Calculated shear modulus, transverse speed of sound and bulk modulus of crystals of space group Cm

The table below lists the shear modulus, transverse speed of sound and bulk modulus of 8 crystals of space group Cm, which we calculate with MACE-MPA-0 in MACE 0.3.16.

\begin{tabular}{lrrr}
\hline
crystal & shear modulus (GPa) & transverse speed of sound (km/s) & bulk modulus (GPa) \\
\hline
ScZnAu6 & 18 & 1.099 & 115.8 \\
Ge2Sn2TeSe3 & 13 & 1.516 & 25.6 \\
MnCoPd2 & 53 & 2.372 & 137.1 \\
Lu2TiNbO7 & 34 & 2.385 & 98.0 \\
MgMnSO & 21 & 2.549 & 87.6 \\
AlGa7As7P & 34 & 2.687 & 71.6 \\
LuGa2InO6 & 56 & 2.824 & 121.7 \\
VW2SiGe5 & 128 & 3.574 & 160.6 \\
\hline
\end{tabular}

The shear modulus and the transverse speed of sound largely go together: a higher shear modulus usually comes with a higher transverse speed of sound. Compared with MgMnSO, MnCoPd2 has a higher shear modulus, 53 GPa against 21 GPa, but a transverse speed of sound that is lower, 2.372 km/s against 2.549 km/s. VW2SiGe5 has the highest transverse speed of sound in the table, 3.574 km/s, and ScZnAu6 has the lowest, 1.099 km/s.